### Computed volume per atom and density for crystals that contain arsenic

The volume per atom and density of 13 crystals that contain arsenic fill the table below. None of these numbers is measured. The unnamed code computes them all with PBE.

```
crystal           volume per atom (Å³)  density (g/cm³)
Ca3As (P4/mmm)                    45.2            1.793
AlAs4 (P4/mnc)                    21.0            5.157
SnAs2 (R-3m)                      22.7            6.557
Ga3As (I4/mmm)                    19.6            6.030
As4Te3 (Im-3m)                    25.1            6.447
EuFe4As12 (Im-3)                  17.2            7.227
BAs (I4_1md)                      17.2            4.129
LaLuAs2 (P4/mmm)                  26.6            7.232
BAs2 (R3m)                        17.5            5.090
Ga3InAsP (P6mm)                   34.2            3.475
B2AsH2 (P4/mmm)                   10.2            3.203
B3As2 (P6/mmm)                    17.2            3.524
Ga3Bi2As (Imm2)                   30.0            6.481
```

Knowing the density of a crystal here tells us little about its volume per atom. To get the density, divide the mean atomic mass by the volume per atom. Mass in u over volume in Å³, times 1.6605, yields g/cm³. Among the crystals, 4 contain boron. Their mean volume per atom is 15.5 Å³, against 26.8 Å³ for all the others.